# The shear modulus and transverse speed of sound of crystals of space group P-6m2

The table lists 14 crystals of space group P-6m2 with their shear modulus and transverse speed of sound. All values were calculated with SevenNet-l3i5 in SevenNet.

```
crystal     shear modulus (GPa)  transverse speed of sound (km/s)
Ti6VSiC4                  80.25                              4.14
Y2AlGaO6                  71.66                              3.81
Mo2SiC                    82.45                              3.30
Hf2Ta3NbN6               139.34                              3.22
FeCo4Ni3                  74.11                              2.88
AlCo4Ge                   61.16                              2.76
TaW2N3                   118.71                              2.74
Al5CuRu                   32.29                              2.61
La2HSe2F                  38.99                              2.53
Y4As2S3                   23.15                              2.32
In2CdGeO6                 30.62                              2.21
GdYTe2                    24.65                              1.89
Zn2PCl                    13.24                              1.86
AlGaIn2Se6                15.41                              1.72
```

Hf2Ta3NbN6 has the highest shear modulus in the table, 139.34 GPa. Zn2PCl has the lowest, 13.24 GPa. Crystals with a higher transverse speed of sound mostly have a higher shear modulus as well. Compare Y2AlGaO6 with TaW2N3. The transverse speed of sound is 3.81 km/s for Y2AlGaO6 and 2.74 km/s for TaW2N3. The shear modulus is 71.66 GPa for Y2AlGaO6 and 118.71 GPa for TaW2N3, so it is lower for the crystal with the higher transverse speed of sound. A similar transverse speed of sound does not mean a similar shear modulus. AlCo4Ge has 2.76 km/s and TaW2N3 has 2.74 km/s, but their shear moduli are 61.16 GPa and 118.71 GPa.